For 14 crystals that contain silver, the minimum direct gaps were calculated with PBEsol using Quantum ESPRESSO, and the results are collected in the table below. No calculation was needed for the mean atomic mass, which is obtained from the formula. Bear in mind that these calculations say nothing about whether every crystal here can be synthesised. Some are known only as computed structures.

| crystal | structure | mean atomic mass (u) | minimum direct gap (eV) |
|---|---|---|---|
| ScAgSe2 | P-3m1 | 78 | 1.0 |
| AgSbS2 | R3m | 73 | 1.0 |
| Ag2GeS3 | Cmc2_1 | 64 | 0.6 |
| SrAgSF | P4/nmm | 62 | 1.2 |
| Li2AgSb | F-43m | 61 | 0.2 |
| InAgW2O8 | P2 | 60 | 1.3 |
| TaNbAg2O6 | P4/m | 59 | 1.1 |
| LaAlAg2O4 | C2/m | 56 | 1.7 |
| Rb2AgAsO4 | P2_1/m | 52 | 1.5 |
| NaTaNbAgO6 | R3 | 50 | 2.8 |
| Ag2PbP2O7 | P-1 | 50 | 2.1 |
| ScAgO2 | R-3m | 46 | 2.7 |
| Ti2Ag5F13 | C2/m | 44 | 1.8 |
| Li5AgSO2 | P4/mmm | 23 | 2.6 |

NaTaNbAgO6 has the largest minimum direct gap in the table, at 2.8 eV, whereas the smallest minimum direct gap belongs to Li2AgSb, at 0.2 eV. The minimum direct gap and the mean atomic mass broadly move in opposite directions. A crystal with a larger minimum direct gap will usually have a lower mean atomic mass, though not always.

Compare ScAgSe2 with Li2AgSb: ScAgSe2 has the larger minimum direct gap (1.0 eV against 0.2 eV) but the higher mean atomic mass (78 u against 61 u). For the 8 crystals that contain oxygen, the mean minimum direct gap comes to 2.0 eV. For all other crystals it is 1.0 eV.